We calculated the density of states near the Fermi level and substitution energy of 16 point defects in crystals that contain cobalt with PBEsol in VASP 6.6.1, and the table summarizes the results.

```
crystal     crystal structure                      defect  DOS within 0.4 eV of the Fermi level (states/eV per atom)  substitution energy (eV)
CoCuSi2                Pmc2_1  Pd-doped, cell of 32 atoms                                                       0.32                      0.45
MnCo2Sn               Heusler  Ni-doped, cell of 32 atoms                                                       0.45                     -0.07
Al3CoNiRu                P3m1  Si-doped, cell of 36 atoms                                                       0.47                      0.04
Co2NiS4                spinel  Ga-doped, cell of 28 atoms                                                       0.50                      0.20
Co3Ru2Si5              P4/mmm  Ni-doped, cell of 40 atoms                                                       0.51                      0.29
Al3CoNi2                P-3m1  Sn-doped, cell of 36 atoms                                                       0.58                      1.44
CoNi2S4                spinel  Bi-doped, cell of 28 atoms                                                       0.59                      2.79
GaCo                CsCl type  In-doped, cell of 32 atoms                                                       0.63                      1.31
TiAlCo2               Heusler  Ni-doped, cell of 32 atoms                                                       0.64                      0.12
Mn2CoIrGe2              P-6m2  Cu-doped, cell of 36 atoms                                                       0.72                      0.35
YCo2Ge2                I4/mmm  Pd-doped, cell of 25 atoms                                                       0.74                     -0.13
Co3W                 P6_3/mmc  Zn-doped, cell of 24 atoms                                                       0.83                      0.79
CrAlCo2               Heusler  Mn-doped, cell of 32 atoms                                                       0.86                     -0.49
FeCo                CsCl type  Ru-doped, cell of 32 atoms                                                       0.91                      0.75
TaCo3              Cu3Au type  Ni-doped, cell of 32 atoms                                                       1.07                     -0.12
CoAg                     R-3m  Ru-doped, cell of 32 atoms                                                       1.12                      0.30
```

Looking at the substitution energy column, the largest value is 2.79 eV for Bi-doped CoNi2S4 and the smallest is -0.49 eV for Mn-doped CrAlCo2. For this set of crystals, the density of states near the Fermi level does not follow the substitution energy in any obvious way. The mean substitution energy is 1.12 eV for the 4 crystals that contain nickel and 0.30 eV for all others. The defects are neutral, and their energies are for atoms exchanged with the pure elements.